The table lists the density and elastic constant C12 of 19 crystals of three elements, calculated with PBEsol in the unnamed plane-wave code.

| crystal | structure | density (g/cm³) | C12 (GPa) |
|---|---|---|---|
| V2FeW | Heusler | 11.1 | 149 |
| TaNb3C4 | R-3m | 9.6 | 167 |
| Ce2GdO3 | P-3m1 | 9.2 | 87 |
| TiTaGe | I4/mmm | 10.0 | 188 |
| Ni2AgSn | Heusler | 10.1 | 154 |
| CoNiSn2 | P4/mmm | 9.7 | 122 |
| CsZnF3 | cubic perovskite | 5.7 | 59 |
| LiPbP | P4_2/mmc | 5.4 | 26 |
| Ti2CuRu | P4/mmm | 7.7 | 147 |
| TiAl5Rh | P4/mmm | 4.3 | 51 |
| ZrNiGe | half-Heusler | 7.5 | 93 |
| Ta3Al4C6 | R-3m | 8.3 | 150 |
| LaScSn | I4/mmm | 5.9 | 48 |
| ZnNiPd2 | P4/mmm | 10.7 | 71 |
| Hg3BN3 | P4/mmm | 11.0 | 106 |
| Cd6SeS5 | P-62m | 6.2 | 67 |
| Fe2CoPt5 | I4/mmm | 17.2 | 127 |
| TaNbN2 | P-6 | 11.1 | 219 |
| Ca4Sb2O | I4/mmm | 4.0 | 26 |

On the whole, the elastic constant C12 and the density rise together: where the elastic constant C12 is higher, the density is mostly higher too. The trend does not hold for TiTaGe and Fe2CoPt5. Although TiTaGe has the higher elastic constant C12, 188 GPa compared with 127 GPa, its density of 10.0 g/cm³ is lower than that of Fe2CoPt5, 17.2 g/cm³. The tendency is broken once more by Ti2CuRu and ZnNiPd2. For Ti2CuRu we find an elastic constant C12 of 147 GPa, and for ZnNiPd2 one of 71 GPa, so Ti2CuRu has the higher elastic constant C12. Its density, however, is 7.7 g/cm³ and therefore lower than the 10.7 g/cm³ found for ZnNiPd2. Averaged over the 4 crystals that contain tantalum, the elastic constant C12 comes to 181 GPa, compared with 89 GPa for the rest.